### A look at maximum atomic spin moment and maximum gap near the Fermi level in point defects in crystals that contain nitrogen

Here are 9 point defects in crystals that contain nitrogen, with their maximum atomic spin moment and maximum gap near the Fermi level as calculated with PBEsol+D3(BJ) using GPAW. The structures themselves come from an earlier relaxation with PBEsol.

| crystal | crystal structure | defect | max. spin moment of an atom (μB) | max. gap near the Fermi level (eV) |
|---|---|---|---|---|
| LiCSN | P6_3mc | Pb-doped, cell of 32 atoms | 0.184 | 2.49 |
| Si3N4 | P31c | Si vacancy (site 2 of 2), cell of 27 atoms | 0.322 | 3.52 |
| BN | – | Sn-doped, sheet, cell of 32 atoms | 0.197 | 3.49 |
| Li4NCl | C2/m | Pb-doped, −1.5% biaxial strain in the (10-10) plane, cell of 24 atoms | 0.115 | 0.26 |
| SiGeN2O | P2_1 | 25% F | 0.217 | 1.60 |
| Si2GeN4 | Pm | Sb-doped, cell of 28 atoms | 0.158 | 1.77 |
| GaAl3N4 | P-43m | N vacancy, cell of 31 atoms | 0.118 | 2.52 |
| Ga5InN6 | Cm | Ga vacancy (site 5 of 5), cell of 35 atoms | 0.231 | 0.84 |
| SrSi6N8 | Imm2 | 12.5% C | 0.210 | 1.94 |

Looking at maximum gap near the Fermi level alone, the Si vacancy in Si3N4 leads with 3.52 eV, and Pb-doped Li4NCl trails with 0.26 eV. Whatever connection there may be between maximum atomic spin moment and maximum gap near the Fermi level, it does not show up in these numbers.